**Calculated band gap and mean nearest-neighbour distance for sheets that contain hafnium**

I ran r2SCAN+D3(BJ) calculations in GPAW for 11 sheets that contain hafnium and collected their band gap and mean nearest-neighbour distance in the table below.

| crystal | form | band gap (eV) | mean nearest-neighbour distance (Å) |
|---|---|---|---|
| Hf2SeS3 | 3 layers | 1.212 | 2.56 |
| HfS2 | 3 layers | 1.553 | 2.54 |
| HfPt3Te4Se4 | single layer | 0.532 | 2.60 |
| Hf3Se5S | single layer | 1.065 | 2.61 |
| HfTe2 | 2 layers | 0.000 | 2.88 |
| ZrHfS4 | 2 layers | 1.474 | 2.55 |
| HfSnS4 | single layer | 0.724 | 2.55 |
| HfTiTe2Se2 | 2 layers | 0.000 | 2.65 |
| HfSe2 | 2 layers | 0.895 | 2.67 |
| HfWSe4 | single layer | 0.000 | 2.57 |
| HfTeSe | turned 180°, Se over Hf | 0.171 | 2.74 |

I see a tendency for the band gap to run against the mean nearest-neighbour distance: where the mean nearest-neighbour distance is larger, the band gap is mostly smaller. I find that HfSe2 and HfWSe4 break the tendency. HfSe2 has the larger mean nearest-neighbour distance (2.67 Å to 2.57 Å), while its band gap, 0.895 eV, is larger than that of HfWSe4, 0.000 eV. Hf2SeS3 and HfWSe4 differ little in mean nearest-neighbour distance (2.56 Å versus 2.57 Å) and clearly in band gap (1.212 eV versus 0.000 eV).